The table below covers 12 crystals of space group I4/mmm that contain copper. The density of states near the Fermi level and Fermi velocity in it were calculated with WC, using FLEUR. We took the structures as relaxed with PBE and then ran the calculations on them. Keep in mind that the mean atomic mass comes from the formula, not from the calculations.

<table>
<tr><th>crystal</th><th>DOS within 0.2 eV of the Fermi level (states/eV per atom)</th><th>mean atomic mass (u)</th><th>mean Fermi velocity (×10⁵ m/s)</th></tr>
<tr><td>CuPt2</td><td>1.2</td><td>151.24</td><td>3.50</td></tr>
<tr><td>CuIr2</td><td>1.0</td><td>149.33</td><td>3.60</td></tr>
<tr><td>Hf2Cu</td><td>0.5</td><td>140.18</td><td>3.91</td></tr>
<tr><td>NiCuIr2</td><td>1.5</td><td>126.67</td><td>2.74</td></tr>
<tr><td>Cu2Pt</td><td>0.4</td><td>107.39</td><td>7.63</td></tr>
<tr><td>Zr2Cu</td><td>0.6</td><td>82.00</td><td>3.97</td></tr>
<tr><td>TaAl2Cu</td><td>1.1</td><td>74.61</td><td>2.70</td></tr>
<tr><td>CoCu2</td><td>0.8</td><td>62.01</td><td>3.51</td></tr>
<tr><td>Ni2Cu</td><td>1.5</td><td>60.31</td><td>2.20</td></tr>
<tr><td>Co2NiCu</td><td>1.2</td><td>60.03</td><td>2.60</td></tr>
<tr><td>LiCu3</td><td>0.3</td><td>49.39</td><td>8.77</td></tr>
<tr><td>Al3Cu</td><td>0.3</td><td>36.12</td><td>12.77</td></tr>
</table>

Averaged over the 3 crystals that contain nickel, the density of states near the Fermi level is 1.4 states/eV per atom, while the others come to 0.7 states/eV per atom. There's a tendency here in the other direction. Where the Fermi velocity is higher, the density of states near the Fermi level is usually lower. Against the trend, NiCuIr2 has a higher Fermi velocity than Co2NiCu, 2.74 ×10⁵ m/s against 2.60 ×10⁵ m/s, and a density of states near the Fermi level that is higher, 1.5 states/eV per atom against 1.2 states/eV per atom.